## Crystals of two elements: bulk modulus, shear modulus and maximum zone-centre phonon frequency without LO shift

For 12 crystals of two elements, bulk modulus, shear modulus and maximum zone-centre phonon frequency without LO shift were calculated with MACE-MPA-0 in MACE and are tabulated below. Unlike the other columns, the mean atomic mass is fixed by the formula alone.

```
crystal	structure	bulk modulus (GPa)	mean atomic mass (u)	shear modulus (GPa)	max. phonon at Γ, no LO shift (cm⁻¹)
FeAu4	R-3m	128.4	169	17.8	190.6
AgW3	R-3m	254.4	165	70.0	155.3
AgPb	CsCl type	44.5	158	4.2	64.3
TaGe	P6_3/mmc	115.1	127	15.9	223.3
GeSn9	R3m	36.7	114	10.8	180.7
HgO	zinc blende	81.6	108	5.2	165.7
YSb	rock salt	58.4	105	35.4	144.6
NbMo3	R-3m	287.9	95	101.0	243.9
SnC	P6_3mc	127.9	65	48.5	508.9
Ni3Si	Cu3Au type	210.1	51	96.8	299.8
Al2Co	P2/m	140.8	38	55.0	405.3
MgS	wurtzite	54.7	28	19.3	315.3
```

Extremes of maximum zone-centre phonon frequency without LO shift: SnC at 508.9 cm⁻¹ and AgPb at 64.3 cm⁻¹. Where the maximum zone-centre phonon frequency without LO shift is higher, the mean atomic mass is usually lower. Compared with YSb, FeAu4 has a higher maximum zone-centre phonon frequency without LO shift, 190.6 cm⁻¹ against 144.6 cm⁻¹, but a higher mean atomic mass, 169 u against 105 u.